## Crystals of space group P-3m1: elastic constant C33 and elastic constant C11

I calculated the elastic constant C33 and elastic constant C11 of 15 crystals of space group P-3m1 with PET-OMat-S, using UPET, and collected the results in the table below. The mean atomic mass follows from the chemical formula alone, so it is not a computed result.

```
crystal    mean atomic mass (u)  C33 (GPa)  C11 (GPa)
Rb4PdPtC4                 69.14      250.9       37.2
HgPb2Se3                 141.98       59.9       51.6
CeIn2As2                 103.92       78.4       57.6
ScMn2Sb2                  79.67       61.6       70.2
Hf4Mo2BN                 116.33      245.6       93.0
LaAl2Ga2                  66.46       93.8      103.1
VAuTe2                   125.78      101.5      104.2
NbMnSb2                   97.84      144.1      119.5
BaZrP2O8                  34.87       69.5      150.9
In4Cu7Pd                  84.21      160.8      155.0
LaGa2N3                   53.40      306.2      200.8
Ta4V6GaSi                 93.94      311.8      254.8
Cr2Si                     44.03      264.7      286.5
Zr2BC                     51.32      303.3      308.7
Al2InN3                   35.13      471.8      407.3
```

In this table Al2InN3 reaches the highest elastic constant C11, 407.3 GPa, while Rb4PdPtC4 has the lowest elastic constant C11, 37.2 GPa. Crystals with a higher elastic constant C11 mostly have a higher elastic constant C33 as well. Against this tendency, the elastic constant C33 of BaZrP2O8 (69.5 GPa) is lower than that of Rb4PdPtC4 (250.9 GPa), although BaZrP2O8 has a higher elastic constant C11 (150.9 GPa against 37.2 GPa).